Crystals of space group R-3m that contain sulfur compared by effective hole mass, effective electron mass and lattice parameter a

Here are 6 crystals of space group R-3m that contain sulfur with their effective hole mass, effective electron mass and lattice parameter a. Every value comes from an LDA calculation in GPAW.

| crystal | hole mass (mₑ) | electron mass (mₑ) | a (Å) |
|---|---|---|---|
| LiAlS2 | 0.6 | 0.504 | 3.446 |
| CsYS2 | 0.5 | 0.438 | 3.988 |
| LiYS2 | 0.8 | 0.415 | 3.827 |
| CsLuS2 | 0.5 | 0.399 | 3.899 |
| RbBiS2 | 0.7 | 0.223 | 4.077 |
| CsBiS2 | 0.6 | 0.220 | 4.100 |

The largest lattice parameter a belongs to CsBiS2, at 4.100 Å, and the smallest lattice parameter a to LiAlS2, at 3.446 Å. On the whole, the crystals with a larger effective electron mass are the ones with a smaller lattice parameter a.

Take CsYS2 and LiYS2: the effective electron mass is larger for CsYS2 (0.438 mₑ against 0.415 mₑ), but the lattice parameter a is larger (3.988 Å against 3.827 Å). The 3 crystals that contain caesium have a mean lattice parameter a of 3.996 Å. For the others it is 3.783 Å.